Crystals with the zinc-blende structure: elastic constant C11, elastic constant C12 and volume per atom

For 15 crystals with the zinc-blende structure, the table gives the elastic constant C11, elastic constant C12 and volume per atom as calculated with LDA in SIESTA.

```
crystal  C11 (GPa)  C12 (GPa)  volume per atom (Å³)
AlSb            84         42                  28.8
InAs            85         49                  27.7
SiSn           102         45                  26.6
TaGe           117        106                  23.4
CuBr            68         58                  21.3
SiGe           141         54                  21.1
AlP            130         66                  20.2
GaP            139         62                  19.9
CuCl            78         68                  18.1
ZrC            185        149                  15.8
InN            185        123                  15.4
HfC            182        176                  15.2
NbC            305        192                  13.7
BAs            273         69                  13.6
ZnO            190        167                  11.5
```

A higher elastic constant C12 mostly goes with a smaller volume per atom in this table. Compare TaGe with GaP. The elastic constant C12 of TaGe is higher (106 GPa against 62 GPa), while its volume per atom is larger (23.4 Å³ against 19.9 Å³).

AlSb has the largest volume per atom in the table, 28.8 Å³, and ZnO the smallest, 11.5 Å³. Averaged over the 3 crystals that contain carbon, the volume per atom is 14.9 Å³, compared with 20.6 Å³ for the rest.